# Computed band gap, ionisation energy and electron affinity for a set of films with (11-20) faces

The following table contains calculated values of band gap, ionisation energy and electron affinity for 9 films with (11-20) faces. The calculations were carried out in VASP with RPBE. The crystal structures used here had been relaxed beforehand with a different method, PBEsol.

| crystal | crystal structure | film | band gap (eV) | ionisation energy (eV) | electron affinity (eV) |
|---|---|---|---|---|---|
| SnPb2Se3(11-20) | P-3m1 | 4.3 Å | 1.302 | 4.46 | 3.2 |
| Si3Ge(11-20) | R3m | 7.8 Å, H-capped | 1.249 | 4.64 | 3.4 |
| Zn2SeS(11-20) | R3m | 7.8 Å | 2.349 | 5.76 | 3.4 |
| SiGeSn2(11-20) | R3m | 8.6 Å, H-capped | 1.015 | 4.48 | 3.5 |
| AlGaBi2(11-20) | P3m1 | 8.9 Å | 0.656 | 4.30 | 3.6 |
| Al2InAsP2(11-20) | P3m1 | 8.0 Å | 1.350 | 5.38 | 4.0 |
| GaBP2(11-20) | P3m1 | 3.5 Å | 1.307 | 5.50 | 4.2 |
| Al2AsP(11-20) | R3m | 7.9 Å | 1.269 | 5.49 | 4.2 |
| InN(11-20) | wurtzite | 8.8 Å | 0.453 | 5.15 | 4.7 |

A larger band gap mostly goes with a higher ionisation energy in this table, but not in every case. An exception to this tendency is formed by SnPb2Se3(11-20) and InN(11-20). The band gap of SnPb2Se3(11-20) is larger (1.302 eV against 0.453 eV), yet its ionisation energy (4.46 eV) is lower than that of InN(11-20) (5.15 eV). Clearly different values of ionisation energy are obtained for SnPb2Se3(11-20) (4.46 eV) and GaBP2(11-20) (5.50 eV), even though their band gap is nearly the same (1.302 eV and 1.307 eV). A mean ionisation energy of 5.46 eV is found for the 3 crystals that contain phosphorus, and one of 4.80 eV for all the others. The lowest ionisation energy in this set, 4.30 eV, belongs to AlGaBi2(11-20), and the highest ionisation energy, 5.76 eV, belongs to Zn2SeS(11-20).